For 10 films that contain tin, the minimum direct gap and ionisation energy were calculated with PBEsol using GPAW 26.7.0, and the results are collected in the table below. Structural relaxation was carried out separately, using r2SCAN, before the properties were calculated.

| crystal | crystal structure | film | minimum direct gap (eV) | ionisation energy (eV) |
|---|---|---|---|---|
| Si2Sn(100) | I-4m2 | 4.1 Å, H-capped | 1.386 | 4.72 |
| SnSiO4(100) | P-42_1m | 6.8 Å | 1.999 | 7.43 |
| Si3Ge2SnC2(11-20) | P3m1 | 7.2 Å | 0.427 | 4.77 |
| HfSnO4(110) | I4_1md | 9.6 Å | 2.313 | 7.92 |
| ZnSnSb2(110) | I-42d | 4.4 Å | 0.817 | 4.73 |
| SnS2(001) | Fd-3m | 5.2 Å | 1.313 | 5.69 |
| Si3Sn(010) | Fmm2 | 14.5 Å, H-capped | 0.577 | 4.36 |
| Sn3TeSe2(100) | Immm | 4.4 Å | 0.923 | 4.42 |
| GeSnTeSe(11-20) | R3m | 4.2 Å | 1.346 | 4.67 |
| NaSnP(11-20) | P6_3mc | 9.8 Å | 0.276 | 3.76 |

The ionisation energy and the minimum direct gap broadly move together: crystals with a higher ionisation energy mostly show a larger minimum direct gap. Compare Si3Ge2SnC2(11-20) with Sn3TeSe2(100): the former has the higher ionisation energy, at 4.77 eV against 4.42 eV, but its minimum direct gap of 0.427 eV is smaller than the 0.923 eV of Sn3TeSe2(100). The comparison of ZnSnSb2(110) with GeSnTeSe(11-20) also runs counter to the trend. With 4.73 eV, ZnSnSb2(110) has the higher ionisation energy (the value for GeSnTeSe(11-20) is 4.67 eV), but its minimum direct gap of 0.817 eV is smaller than the 1.346 eV obtained for GeSnTeSe(11-20). At 2.313 eV, the minimum direct gap of HfSnO4(110) is the largest in the set. At the other end, NaSnP(11-20) has a minimum direct gap of 0.276 eV.